Below are 16 crystals that contain nickel with their density and volume per atom. We computed them with rev-vdW-DF2, using CP2K 2026.2. The mean atomic mass is not a calculated result. It follows from the formula.

```
crystal                density (g/cm³)  volume per atom (Å³)  mean atomic mass (u)
LuNiBi (half-Heusler)           11.228                 21.82                   148
La2CoNi (R3m)                    6.469                 25.38                    99
NiRu3 (Pmm2)                    11.549                 13.01                    90
NiPdGe2 (P2_1/m)                 8.394                 15.35                    78
CoNiPt2Si4 (Pm)                  9.467                 13.60                    78
NiGe (Pnma)                      7.839                 13.91                    66
NiCu2 (I4/mmm)                   8.990                 11.44                    62
InNi3N (Pm-3m)                   8.766                 11.55                    61
Ni2SiGe (Heusler)                7.273                 12.45                    55
TiNi (P2_1/m)                    6.510                 13.59                    53
NiPtO4 (C2/m)                    7.995                 11.00                    53
Ni7PtSi8 (Cm)                    6.863                 12.56                    52
AlNi (CsCl type)                 5.939                 11.98                    43
NiO (P4/nmm)                     5.992                 10.35                    37
V2CoNiSi8 (R3m)                  4.371                 14.06                    37
NiSO (R3m)                       4.393                 13.45                    36
```

The highest density is found for NiRu3 (11.549 g/cm³), the lowest density for V2CoNiSi8 (4.371 g/cm³). In most cases, the crystal with the higher mean atomic mass also has the higher density. La2CoNi and InNi3N break the trend. With 99 u, the mean atomic mass of La2CoNi is higher than the 61 u of InNi3N. The density of La2CoNi is lower, though: 6.469 g/cm³ against 8.766 g/cm³. La2CoNi is less dense than InNi3N even with heavier atoms. Each atom takes up 25.38 Å³, against 11.55 Å³ in InNi3N. Density is the mean atomic mass over the volume per atom, so the extra room decides it.